Crystals of space group Pm that contain germanium: densities of states near the Fermi level

The table below gives the densities of states near the Fermi level of 13 crystals of space group Pm that contain germanium, calculated with LDA in Quantum ESPRESSO. The crystal structures were relaxed beforehand with PBEsol, a different method from the one used for the values here. The mean atomic mass listed here requires no calculation beyond averaging the atomic masses in the formula.

```
crystal	mean atomic mass (u)	DOS within 0.2 eV of the Fermi level (states/eV per atom)
Ni4Si3Ge	49	0.27
TiNiSiGe	52	0.60
CoNi3Si2Ge2	55	0.30
Ni3RuSi2Ge2	60	0.25
Ni3PdSi2Ge2	60	0.28
CoNi3Ge4	66	0.33
Ni3RuGe4	71	0.29
CoNi2RuGe4	71	0.40
Ni3IrSi2Ge2	71	0.28
Ni3PdGe4	72	0.30
Ni2PdRuGe4	77	0.32
Ni2PdPtGe4	89	0.28
Pt4Si3Ge	117	0.23
```

At 0.60 states/eV per atom, the density of states near the Fermi level of TiNiSiGe exceeds that of every other entry, and at 0.23 states/eV per atom, the density of states near the Fermi level of Pt4Si3Ge is below all the rest. The mean atomic mass and the density of states near the Fermi level do not appear to be related in any consistent way here.